# Crystals of space group P4_2/mnm and their calculated maximum zone-centre phonon frequency without LO shift and Young's modulus

For 10 crystals of space group P4_2/mnm, the maximum zone-centre phonon frequency without LO shift and Young's modulus given here were obtained from PET-OMAD-S calculations carried out with UPET 0.3.1. The column of mean atomic masses is taken from the formulas and does not come from the calculations.

| crystal | max. phonon at Γ, no LO shift (cm⁻¹) | Young's modulus (GPa) | mean atomic mass (u) |
|---|---|---|---|
| BeO | 962.51 | 290 | 12.51 |
| SiO2 | 911.27 | 492 | 20.03 |
| MgO | 590.96 | 92 | 20.15 |
| AlN | 793.56 | 236 | 20.49 |
| GaN | 715.60 | 215 | 41.87 |
| GaP | 382.72 | 90 | 50.35 |
| AlAs | 369.92 | 46 | 50.95 |
| CdO | 476.08 | 44 | 64.20 |
| InP | 338.19 | 56 | 72.90 |
| In3Os | 232.27 | 148 | 133.67 |

- In general, a higher Young's modulus goes along with a higher maximum zone-centre phonon frequency without LO shift in this set.
- This is not without exceptions. In3Os, whose Young's modulus of 148 GPa is higher than that of CdO (44 GPa), has a maximum zone-centre phonon frequency without LO shift of 232.27 cm⁻¹, which is lower than the 476.08 cm⁻¹ of CdO.
- Among the entries, SiO2 has the highest Young's modulus at 492 GPa, while CdO has the lowest, at 44 GPa.